Table of work function, density of states near the Fermi level and surface energy for films that contain aluminium

For 9 films that contain aluminium, we calculated the work function, density of states near the Fermi level and surface energy with PBE in PySCF 2.15.1, and the results are listed in the table.

```
crystal         crystal structure    film  work function (eV)  DOS within 0.2 eV of the Fermi level (states/eV per atom)  surface energy (J/m²)
AlIn2SbP2(100)               I4mm   7.4 Å                 5.0                                                       0.33                  0.319
AlAs(001)               rock salt  13.3 Å                 4.9                                                       0.41                  0.419
Ba2AlAs(010)                 Amm2  12.7 Å                 2.7                                                       0.77                  0.626
AlAg(11-20)                  R-3m   8.9 Å                 4.4                                                       0.41                  0.851
AlCu3(100)                   Pmmn   4.2 Å                 4.6                                                       0.46                  1.218
Al3Pd2(0001)                P-3m1  10.4 Å                 4.0                                                       0.23                  1.444
Al5Mo(10-10)               P6_322   4.3 Å                 4.4                                                       0.67                  1.845
NbAlRu2(110)               P4/mmm   8.8 Å                 4.7                                                       0.52                  2.205
AlRu(110)               CsCl type  10.6 Å                 4.8                                                       0.98                  2.286
```

Of all the crystals listed, AlIn2SbP2(100) has the largest work function (5.0 eV) and Ba2AlAs(010) the smallest (2.7 eV). For this set of crystals, work function and surface energy appear to be unrelated.